This table contains the band gap and electron affinity of 7 sheets that contain bromine. All values were obtained from calculations with LDA in GPAW. The crystal structures used in these calculations had previously been relaxed with PBE+D3(BJ).

```
crystal        form  band gap (eV)  electron affinity (eV)
YBr3       2 layers            3.6                     3.9
MgZnBr4    3 layers            3.3                     4.1
BiBr3      2 layers            2.7                     4.3
LiInI2Br2  2 layers            1.5                     5.2
AgSbBr4    3 layers            1.2                     5.0
PtPBr      3 layers            0.4                     4.9
NiBr2      3 layers            0.3                     5.7
```

Of the crystals in the table, NiBr2 has the largest electron affinity (5.7 eV) and YBr3 the smallest (3.9 eV). As a general tendency, rather than a rule, the crystals with a larger electron affinity are those with a smaller band gap. The tendency does not hold for LiInI2Br2 and PtPBr. The electron affinity is 5.2 eV for LiInI2Br2 and 4.9 eV for PtPBr, but the band gap of LiInI2Br2, 1.5 eV, is larger than the 0.4 eV of PtPBr.